### Calculated density, volume per atom and formation energy of crystals of space group Pmm2

The following table gives calculated values of density, volume per atom and formation energy for 8 crystals of space group Pmm2. All values were obtained with PBE in VASP.

| crystal | density (g/cm³) | volume per atom (Å³) | formation energy (eV/atom) |
|---|---|---|---|
| GeSb2Te2Se2 | 5.61 | 30.85 | −0.073 |
| Sc3Ge2BiTe4Se4 | 5.51 | 28.33 | −0.754 |
| AlGaInSbAs2 | 4.82 | 27.71 | −0.242 |
| ZnSnAsP | 4.87 | 24.71 | −0.185 |
| Mg3Pt3SnSb | 10.05 | 18.57 | −0.426 |
| NaAgGeO3 | 4.68 | 14.88 | −1.216 |
| SrCaZr2O6 | 4.62 | 14.60 | −3.247 |
| In5BN6 | 6.53 | 14.18 | 0.122 |

At the extremes of the table are GeSb2Te2Se2, whose volume per atom of 30.85 Å³ is the largest volume per atom listed, and In5BN6, whose volume per atom of 14.18 Å³ is the smallest volume per atom. Comparing the formation energy with the volume per atom across the table reveals no consistent pattern. The 3 crystals that contain antimony have a mean volume per atom of 25.71 Å³, compared with 19.34 Å³ for the remainder.